Calculated density and volume per atom of crystals of three elements

Below are the density and volume per atom of 13 crystals of three elements. They come from PBE calculations in VASP 6.6.1. Unlike the other columns, the mean atomic mass needs no calculation. The formula gives it.

```
crystal           density (g/cm³)  mean atomic mass (u)  volume per atom (Å³)
K2Ca3Cl (P-3m1)               1.3                  39.0                 49.47
SrAlO4 (P4mm)                 2.1                  29.8                 23.73
AlSi2Cl (P6/mmm)              2.2                  29.7                 22.44
SrAl2O2 (Cmmm)                3.3                  34.7                 17.22
Mg5CdSe6 (P3m1)               3.6                  59.0                 27.40
GdY2O2 (P6/mmm)               3.9                  73.4                 31.12
NiMoSi3 (P6/mmm)              4.3                  47.8                 18.29
ZnBe3Se4 (I-42m)              4.5                  51.0                 18.82
Y2AlN3 (P321)                 4.7                  41.1                 14.44
V2AlN3 (P-3m1)                5.4                  28.5                  8.75
TaAlO3 (P1)                   7.6                  51.2                 11.16
TlPdN (Cmmm)                  9.6                 108.3                 18.82
Hf3TiN4 (P-6m2)              11.8                  79.9                 11.20
```

In most cases, a larger volume per atom goes with a lower density. GdY2O2 and AlSi2Cl go against this trend. The volume per atom of GdY2O2 is larger (31.12 Å³ against 22.44 Å³). Yet its density is higher: 3.9 g/cm³ against 2.2 g/cm³. Although the atoms of GdY2O2 take up more room, GdY2O2 has the higher density. Its atoms are heavier on average, at 73.4 u against 29.7 u for AlSi2Cl. This fully explains the difference. TlPdN and Y2AlN3 form another counterexample. The volume per atom of TlPdN is larger (18.82 Å³ against 14.44 Å³), while its density is higher (9.6 g/cm³ against 4.7 g/cm³). Density is mean atomic mass over volume per atom. For TlPdN, the volume per atom is larger than for Y2AlN3, but the mean atomic mass is also larger, 108.3 u against 41.1 u. The mass wins, and TlPdN is denser. The volume per atom of TaAlO3 (11.16 Å³) is close to that of Hf3TiN4 (11.20 Å³). The density, however, is 7.6 g/cm³ for TaAlO3 and 11.8 g/cm³ for Hf3TiN4.

Measured volumes are usually slightly smaller than those from PBE. Densities from PBE are therefore slightly low.